The table below lists the distance to the site's neighbours and change in volume per atom of 12 point defects in crystals that contain calcium, all calculated with MACE-MPA-0 in MACE.

| crystal | crystal structure | defect | mean distance to neighbours (Å) | change in volume (%) |
|---|---|---|---|---|
| Sr2CaO3 | P-3m1 | H-doped, −2.4% biaxial strain in the (0001) plane, cell of 24 atoms | 2.58 | 0.91 |
| Ca2TeSe | R3m | 25% Br | 3.16 | 2.38 |
| CaPbF4 | R-3m | Al-doped, −1% biaxial strain in the (0001) plane, cell of 24 atoms | 2.25 | -1.87 |
| CaAl2 | cubic Laves | 6.25% La | 3.36 | 0.34 |
| Ca3InO | Pm-3m | 8.33% Na | 2.71 | -0.10 |
| Ca2CdHgS4 | P3m1 | As-doped, cell of 32 atoms | 2.71 | 0.49 |
| CaCu2O2 | I4_1/amd | 25% N | 1.83 | -0.15 |
| Ca2P | R-3m | 8.33% O, −1% biaxial strain in the (0001) plane | 2.55 | -1.75 |
| CaAuAs | P6_3/mmc | 12.5% La | 3.27 | 0.76 |
| CaB6 | Pm-3m | Sr-doped, cell of 56 atoms | 3.05 | 0.49 |
| SrCa5 | C2/m | La-doped, cell of 36 atoms | 3.90 | -1.19 |
| CaCdF4 | R-3m | Al-doped, cell of 24 atoms | 2.23 | 1.43 |

For these crystals, the change in volume per atom and the distance to the site's neighbours seem to vary independently of each other. The change in volume per atom is largest for Ca2TeSe with 25% Br, at 2.38 %, and smallest for Al-doped CaPbF4, at -1.87 %.